Table of density of states near the Fermi level and Fermi velocity for crystals of four elements

Calculated with LAK in VASP 6.6.1: density of states near the Fermi level and Fermi velocity for 18 crystals of four elements. All structures had been relaxed with PBEsol before these calculations. Mean atomic mass is taken from the formula alone.

| crystal | structure | DOS within 0.2 eV of the Fermi level (states/eV per atom) | mean Fermi velocity (×10⁵ m/s) | mean atomic mass (u) |
|---|---|---|---|---|
| NiCuAgSn | F-43m | 0.362 | 9.16 | 87.2 |
| HfVSiC | R3m | 0.485 | 3.87 | 67.4 |
| LiBTeS | Pmm2 | 0.152 | 10.33 | 44.4 |
| TiCuRuW | P4mm | 0.558 | 3.68 | 99.1 |
| ZrAgTeSe | R3m | 0.540 | 3.97 | 101.4 |
| TiNbCN | R3m | 0.322 | 6.65 | 41.7 |
| CuAgAuSn | F-43m | 0.220 | 12.00 | 121.8 |
| TiNiCuW | P4mm | 0.536 | 3.10 | 88.5 |
| HfTiCN | R3m | 0.276 | 7.09 | 63.1 |
| TiNbSiC | R3m | 0.526 | 4.74 | 45.2 |
| InCuAgPt | Pmmm | 0.336 | 8.81 | 120.3 |
| MgZnAgPb | F-43m | 0.436 | 11.01 | 101.2 |
| AgIrWMo | Pmm2 | 0.618 | 4.25 | 145.0 |
| LuScPCl | R3m | 0.354 | 4.64 | 71.6 |
| HfMoSiN | R3m | 0.674 | 3.24 | 79.1 |
| TiCuPtW | P4mm | 0.974 | 2.09 | 122.6 |
| TiAlCoRh | Pmmm | 0.306 | 4.31 | 59.2 |
| FeCoCuPd | Pmmm | 0.513 | 4.11 | 71.2 |

Crystals with a higher Fermi velocity mostly have a lower density of states near the Fermi level, with some exceptions. Compare MgZnAgPb and TiAlCoRh. MgZnAgPb has a higher Fermi velocity (11.01 ×10⁵ m/s vs 4.31 ×10⁵ m/s), but its density of states near the Fermi level is higher: 0.436 states/eV per atom vs 0.306 states/eV per atom. A further exception is NiCuAgSn versus TiNbCN. Despite the higher Fermi velocity of NiCuAgSn, 9.16 ×10⁵ m/s against 6.65 ×10⁵ m/s, its density of states near the Fermi level is higher, 0.362 states/eV per atom against 0.322 states/eV per atom. Fermi velocity spans from 2.09 ×10⁵ m/s for TiCuPtW to 12.00 ×10⁵ m/s for CuAgAuSn. Mean Fermi velocity: 3.28 ×10⁵ m/s for the 4 crystals that contain tungsten, 6.71 ×10⁵ m/s for the others.